Table of electron affinity, minimum direct gap and ionisation energy for films with (110) faces

Calculated here with HSE06 in VASP: electron affinity, minimum direct gap and ionisation energy of 13 films with (110) faces, one row per crystal.

```
crystal        crystal structure    film  electron affinity (eV)  minimum direct gap (eV)  ionisation energy (eV)
GeSn4Te5(110)                 I4  13.9 Å                   3.461                    1.201                   4.644
Mg3BN3(110)               P4/mmm  10.9 Å                   2.759                    1.868                   4.258
AlWO4(110)                  C2/m   9.7 Å                   3.864                    2.267                   6.131
ZnBeTe2(110)               I-42d   8.3 Å                   2.982                    3.048                   5.796
CdSn4Se5(110)               I4/m  13.2 Å                   3.553                    1.166                   4.491
TlCl(110)              rock salt  11.2 Å                   2.840                    3.015                   5.854
GaAlSb2(110)               I-42d  13.0 Å                   3.843                    1.592                   5.030
Sr2ZnAsP(110)             Cmc2_1  16.3 Å                   1.708                    1.294                   3.003
Cd2SeS(110)                I-42d   8.4 Å                   3.978                    2.454                   6.432
Mg2V2O7(110)                C2/m  15.1 Å                   4.152                    4.497                   8.559
ZrO2(110)                 P2_1/c   3.6 Å                   2.080                    5.437                   7.508
SiN2(110)                   Pa-3   7.9 Å                   4.463                    1.966                   6.211
ZnMoO4(110)                 P2/c  10.8 Å                   5.276                    4.154                   9.212
```

Sorting by ionisation energy roughly sorts by minimum direct gap as well, with a higher ionisation energy usually meaning a larger minimum direct gap. Not every pair follows the tendency. The ionisation energy of SiN2(110) is higher than that of ZnBeTe2(110) (6.211 eV versus 5.796 eV), while its minimum direct gap of 1.966 eV is smaller than the 3.048 eV of ZnBeTe2(110).